# Crystals with the cubic Laves structure that contain zinc and their lattice parameter a, formation energy and density

We calculated the lattice parameter a, formation energy and density of 7 crystals with the cubic Laves structure that contain zinc with r2SCAN, using the unnamed plane-wave code, and collected the results in the table.

| crystal | a (Å) | formation energy (eV/atom) | density (g/cm³) |
|---|---|---|---|
| TaZn2 | 7.04 | -0.15 | 11.871 |
| NbZn2 | 7.07 | -0.23 | 8.409 |
| TiZn2 | 7.08 | -0.29 | 6.697 |
| MgZn2 | 7.28 | -0.15 | 5.348 |
| HfZn2 | 7.28 | -0.25 | 10.641 |
| ZrZn2 | 7.34 | -0.33 | 7.458 |
| YZn2 | 7.67 | -0.39 | 6.467 |

Here a step down the group does not always shift the formation energy the same way: TiZn2 -0.29 eV/atom, ZrZn2 -0.33 eV/atom, HfZn2 -0.25 eV/atom. Crystals with a larger lattice parameter a mostly have a lower formation energy. An exception is MgZn2: its lattice parameter a is larger than that of NbZn2 (7.28 Å against 7.07 Å), yet its formation energy is higher (-0.15 eV/atom against -0.23 eV/atom).